**Densities of states near the Fermi level for a set of crystals that contain tantalum**

The values below are calculated, not measured. They give the densities of states near the Fermi level of 10 crystals that contain tantalum, from PBE runs in SIESTA 5.4.2. Before these calculations, all structures had been relaxed with LDA. The mean atomic mass is not a calculated result. It follows from the formula.

| crystal | structure | mean atomic mass (u) | DOS within 0.2 eV of the Fermi level (states/eV per atom) |
|---|---|---|---|
| ZrTa3Si4 | Pmm2 | 93.30 | 0.43 |
| Ca2TaSnO6 | P4/mmm | 47.58 | 0.40 |
| Ta6AlAg | Pm-3 | 152.57 | 1.34 |
| TaMo5 | P2/m | 110.12 | 0.50 |
| TiTa3C3 | R3m | 89.54 | 0.47 |
| Ba2TaFeO6 | P4/mmm | 60.74 | 0.25 |
| TaGeC2 | P6_3mc | 69.40 | 0.31 |
| Ba2TiTaO6 | P4/mmm | 59.95 | 0.21 |
| TaNb2PbO6 | Amm2 | 67.00 | 0.26 |
| Ba2TaRuO6 | Fm-3m | 65.27 | 0.33 |

The density of states near the Fermi level ranges from 0.21 states/eV per atom for Ba2TiTaO6 to 1.34 states/eV per atom for Ta6AlAg. As a rule, the density of states near the Fermi level is higher where the mean atomic mass is higher. The rule does not always hold. Among the departures from this tendency is TaNb2PbO6. Its mean atomic mass of 67.00 u exceeds the 47.58 u of Ca2TaSnO6, whereas its density of states near the Fermi level (0.26 states/eV per atom) is lower than the 0.40 states/eV per atom found for Ca2TaSnO6. The density of states near the Fermi level averages 0.29 states/eV per atom over the 5 crystals that contain oxygen. Over the other crystals it averages 0.61 states/eV per atom.